For 15 films with (11-20) faces that contain oxygen, the ionisation energy, electron affinity and minimum direct gap given below were calculated with r2SCAN, using the unnamed plane-wave code. These calculations used structures relaxed in advance with PBE.

| crystal | crystal structure | film | ionisation energy (eV) | electron affinity (eV) | minimum direct gap (eV) |
|---|---|---|---|---|---|
| RbScO2(11-20) | P6_3/mmc | 6.6 Å | 3.50 | 0.6 | 2.9 |
| LaAgO2(11-20) | P6_3/mmc | 3.8 Å | 4.87 | 1.7 | 3.1 |
| NaLaSeO(11-20) | R3m | 4.0 Å | 5.03 | 1.9 | 3.2 |
| LiNbO3(11-20) | R3c | 5.2 Å | 7.08 | 3.3 | 3.8 |
| KSbO3(11-20) | R-3 | 5.5 Å | 6.43 | 3.5 | 3.0 |
| CaTiTeO2(11-20) | P3m1 | 5.5 Å | 4.51 | 3.5 | 1.1 |
| MgTiO3(11-20) | R-3 | 5.1 Å | 7.12 | 3.6 | 3.6 |
| MgZnCdO3(11-20) | P3m1 | 4.7 Å | 5.56 | 4.1 | 1.6 |
| MgZn3O4(11-20) | R-3m | 6.1 Å | 5.26 | 4.3 | 0.9 |
| HgSnCO(11-20) | R3m | 3.6 Å | 5.40 | 4.4 | 1.2 |
| Zn3GeO4(11-20) | R3m | 8.5 Å | 5.75 | 4.5 | 1.4 |
| In2CO(11-20) | R3m | 3.7 Å | 5.16 | 4.5 | 1.3 |
| CoAgO2(11-20) | P6_3/mmc | 7.2 Å | 4.73 | 4.6 | 0.2 |
| AlInO3(11-20) | R3m | 8.2 Å | 6.72 | 4.8 | 1.9 |
| Ga2CO(11-20) | P3m1 | 6.7 Å | 5.32 | 5.1 | 0.2 |

Where the electron affinity is larger, the minimum direct gap is mostly smaller. AlInO3(11-20) and CaTiTeO2(11-20) are one exception. AlInO3(11-20) has the larger electron affinity of the two, 4.8 eV compared with 3.5 eV, while its minimum direct gap, 1.9 eV, is larger than that of CaTiTeO2(11-20), 1.1 eV. Among the crystals, the 3 that contain carbon average 4.7 eV in electron affinity, against 3.4 eV for the remainder.